### Memo on mean nearest-neighbour distance and transverse speed of sound of crystals that contain indium

I ran PET-OMat-S calculations in UPET for 10 crystals that contain indium and collected their mean nearest-neighbour distance and transverse speed of sound in the table below.

```
crystal               mean nearest-neighbour distance (Å)  transverse speed of sound (km/s)
LaInGe (P-6m2)                                     2.9258                               1.8
InCuPd2 (I4/mmm)                                   2.7622                               2.1
InNi2Sn (Heusler)                                  2.7364                               1.6
AlGa6InSb8 (F-43m)                                 2.7047                               2.3
In4SbAsP2 (Pmm2)                                   2.6469                               2.3
Ga2In3As3P2 (R3m)                                  2.5299                               2.5
Ga2In4As3P3 (Cm)                                   2.4891                               2.5
Al2Ga5InSb2P6 (Fmm2)                               2.4504                               3.0
AlGaIn2P4 (Pmm2)                                   2.4439                               3.1
AlGa3InP5 (R3m)                                    2.3955                               3.4
```

Mean nearest-neighbour distance and transverse speed of sound broadly move in opposite directions. Most crystals with a larger mean nearest-neighbour distance have a lower transverse speed of sound. An example against the trend: LaInGe has a larger mean nearest-neighbour distance than InNi2Sn, 2.9258 Å compared with 2.7364 Å, and still a higher transverse speed of sound, 1.8 km/s compared with 1.6 km/s. Averaged over the 6 crystals that contain gallium, the transverse speed of sound is 2.8 km/s, against 1.9 km/s for the rest. AlGa3InP5 has the highest transverse speed of sound in the table, at 3.4 km/s, and InNi2Sn the lowest transverse speed of sound, at 1.6 km/s.